## Computed density of states near the Fermi level and mean nearest-neighbour distance of selected films with (100) faces

This table contains calculated values of density of states near the Fermi level and mean nearest-neighbour distance for 14 films with (100) faces. All calculations were done in VASP 6.6.1 using PBE.

| crystal | crystal structure | film | DOS within 0.2 eV of the Fermi level (states/eV per atom) | mean nearest-neighbour distance (Å) |
|---|---|---|---|---|
| CoSbO4(100) | I-4m2 | 5.9 Å | 0.41 | 1.900 |
| TiNiSi(100) | P4/nmm | 5.4 Å | 1.02 | 2.391 |
| CuAs2(100) | Pnnm | 7.1 Å | 0.35 | 2.398 |
| CoIrRu2(100) | I4/mmm | 3.7 Å | 2.03 | 2.441 |
| HfIrSi2(100) | Pmn2_1 | 12.1 Å | 0.43 | 2.513 |
| Na2GaFe2As(100) | – | 8 Å, Ga at the surface | 0.76 | 2.538 |
| ZrPtSi2(100) | Pmn2_1 | 12.3 Å | 0.34 | 2.555 |
| TiNbSi2(100) | Immm | 5.4 Å | 0.90 | 2.583 |
| TiMo(100) | Cmmm | 6.4 Å | 1.52 | 2.586 |
| NbW2Mo2(100) | C2/m | 6.5 Å | 1.00 | 2.645 |
| IrMo(100) | Pmma | 11.1 Å | 0.87 | 2.667 |
| Al2Cd(100) | I4/mmm | 6.1 Å | 0.47 | 2.854 |
| In2Au(100) | P4/nmm | 5.3 Å | 0.41 | 2.961 |
| InBi(100) | P4/nmm | 12.4 Å | 0.57 | 3.225 |

The values show no clear connection between density of states near the Fermi level and mean nearest-neighbour distance.